**Crystals of space group C222 that contain oxygen: density, volume per atom and lattice parameter c**

Here we collect the density, volume per atom and lattice parameter c of 17 crystals of space group C222 that contain oxygen. The values come from calculations with PET-MAD-S 1.6, run in UPET 0.3.1. Not all of these crystals may be possible to make. The calculations do not settle this, and some exist only on paper.

| crystal | density (g/cm³) | volume per atom (Å³) | c (Å) |
|---|---|---|---|
| HfTi2O6 | 3.22 | 21.242 | 6.418 |
| ZrSi2O6 | 2.64 | 17.015 | 5.992 |
| HfSi2O6 | 3.62 | 16.847 | 5.967 |
| Si2SnO6 | 3.09 | 16.174 | 5.867 |
| TiSi2O6 | 2.37 | 15.585 | 5.799 |
| Si2GeO6 | 2.86 | 14.519 | 5.649 |
| Si3Sn9O16 | 5.82 | 14.352 | 5.722 |
| Zr3HfO8 | 5.61 | 14.300 | 5.678 |
| Hf3NbO8 | 7.54 | 13.880 | 5.639 |
| HfSn3O8 | 6.66 | 13.762 | 5.654 |
| MgZn3Cd2O6 | 5.71 | 13.124 | 4.707 |
| ZrHfW2O8 | 8.27 | 12.812 | 5.670 |
| ZrHfTi2O8 | 5.34 | 12.780 | 5.522 |
| HfTi3O8 | 5.18 | 12.027 | 5.431 |
| TaNb3O8 | 6.81 | 11.933 | 5.709 |
| V2O | 5.94 | 10.983 | 4.792 |
| Ti3SiO8 | 3.92 | 10.590 | 5.242 |

The lattice parameter c tends to follow the volume per atom. When the volume per atom is larger, the lattice parameter c is mostly larger. Hf3NbO8 and TaNb3O8 break the pattern. The volume per atom is 13.880 Å³ for Hf3NbO8 and 11.933 Å³ for TaNb3O8. The lattice parameter c is 5.639 Å for Hf3NbO8 and 5.709 Å for TaNb3O8, so that of Hf3NbO8 is smaller.

The series TiSi2O6 5.799 Å, ZrSi2O6 5.992 Å, HfSi2O6 5.967 Å changes one element down a group. Its lattice parameter c follows no single direction. The lattice parameter c ranges from 4.707 Å for MgZn3Cd2O6 to 6.418 Å for HfTi2O6.